### A table of antimony-doped crystals with their substitution energy and change in volume per atom

In this exercise we look at 18 antimony-doped crystals. For each one, the substitution energy and change in volume per atom were calculated with rev-vdW-DF2, using VASP 6.6.1.

```
crystal     crystal structure                                                                defect  substitution energy (eV)  change in volume (%)
TaWSeS3                  P3m1                                            Sb-doped, cell of 24 atoms                      2.12                   1.0
TiMoSe2S2                P3m1                                            Sb-doped, cell of 24 atoms                      1.32                   1.0
GeSe2               CdI2 type                                            Sb-doped, cell of 27 atoms                     −0.11                   2.1
GaIn2SeS3                P3m1                                            Sb-doped, cell of 28 atoms                      1.05                   0.9
Mo4Te5S3                 P3m1                                            Sb-doped, cell of 36 atoms                      0.75                  −0.4
WMo3Te6Se2               P3m1                                            Sb-doped, cell of 36 atoms                      1.14                  −0.6
ZrSnSe3S                 P3m1                                            Sb-doped, cell of 24 atoms                      0.60                   0.4
WSeS                    P-6m2                                            Sb-doped, cell of 24 atoms                      2.65                   1.9
ZrTiSeS3                 P3m1                                            Sb-doped, cell of 24 atoms                      4.79                   1.8
WMoTe4                  P-6m2    Sb-doped, +1% biaxial strain in the (0001) plane, cell of 24 atoms                      1.14                  −1.8
WMoTeS3                  P3m1                                            Sb-doped, cell of 24 atoms                      4.36                   4.0
Mo2Te2SeS                P3m1                                            Sb-doped, cell of 24 atoms                      3.06                   4.7
VWTe2S2                 P-6m2                                            Sb-doped, cell of 24 atoms                      2.95                   5.5
Ge4SnTe4S                 R3m                                            Sb-doped, cell of 30 atoms                      0.73                  −1.5
HfTaTe4                  P2/m                                            Sb-doped, cell of 24 atoms                      0.97                  −0.8
WMo3Te8                    Pm                                            Sb-doped, cell of 24 atoms                      0.70                  −2.1
WMoSeS3                   R3m  Sb-doped, −1.5% biaxial strain in the (0001) plane, cell of 24 atoms                      2.18                   1.7
TaWTeSe3                 P3m1                                            Sb-doped, cell of 24 atoms                      3.08                   3.0
```

Comparing the columns, crystals with a higher substitution energy mostly have a larger change in volume per atom as well. Compare Sb-doped WMo3Te6Se2 and Sb-doped GeSe2. Sb-doped WMo3Te6Se2 has the higher substitution energy, 1.14 eV against −0.11 eV. But its change in volume per atom, −0.6 %, is smaller than the 2.1 % of Sb-doped GeSe2. Reading down the change in volume per atom column, Sb-doped VWTe2S2 has the largest value at 5.5 %, and Sb-doped WMo3Te8 has the smallest at −2.1 %. The defect energies are for neutral defects, with atoms exchanged with the pure elements.